# Computed lattice parameter a and density of crystals with the rock-salt structure

For 10 crystals with the rock-salt structure, the lattice parameter a and density were calculated with PBEsol, using the unnamed code, and are given in the following table. The mean atomic mass given in the table is not a result of the calculations but follows directly from the chemical formula.

| crystal | a (Å) | density (g/cm³) | mean atomic mass (u) |
|---|---|---|---|
| PbSe | 6.102 | 8.4 | 143.1 |
| SnSe | 5.946 | 6.2 | 98.8 |
| LuN | 4.702 | 12.1 | 94.5 |
| BaO | 5.490 | 6.2 | 76.7 |
| CdO | 4.691 | 8.3 | 64.2 |
| ZrSi | 5.342 | 5.2 | 59.7 |
| MnO | 4.335 | 5.8 | 35.5 |
| TiN | 4.204 | 5.5 | 30.9 |
| BP | 4.288 | 3.5 | 20.9 |
| LiF | 4.008 | 2.7 | 13.0 |

A higher mean atomic mass goes, as a rule, with a larger lattice parameter a. An exception is LuN compared with BaO. Although LuN has the higher mean atomic mass, 94.5 u against 76.7 u, its lattice parameter a of 4.702 Å is smaller than the 5.490 Å of BaO.